## Density and degree of spin polarisation near the Fermi level of crystals that contain aluminium

The table below lists the density and degree of spin polarisation near the Fermi level of 8 crystals that contain aluminium, all calculated with PBEsol in VASP.

```
crystal     structure  density (g/cm³)  degree of spin polarisation (%)
Sc2AlRuO6         R-3             4.98                               94
Al3CoNiRh        P4mm             6.90                               12
TiAl3O6            R3             4.12                              100
Al4CoCu2Pt       Cmmm             7.90                               19
PrAl3Cu          I4mm             5.11                               82
Al2Co6C        P4/mmm             7.48                               65
Al4Co2NiIr       Pmmm             8.26                               10
Al2CoCu           R3m             5.64                               43
```

- In most cases, the crystals with a higher density show a lower degree of spin polarisation near the Fermi level.
- Exceptions exist. Take Al4CoCu2Pt: its density, 7.90 g/cm³, is higher than that of Al3CoNiRh, 6.90 g/cm³. Yet its degree of spin polarisation near the Fermi level, 19 %, is higher than that of Al3CoNiRh, 12 %.
- The table spans density values from 4.12 g/cm³ for TiAl3O6 up to 8.26 g/cm³ for Al4Co2NiIr.
- The 5 crystals that contain cobalt have a mean density of 7.24 g/cm³. The rest average 4.74 g/cm³.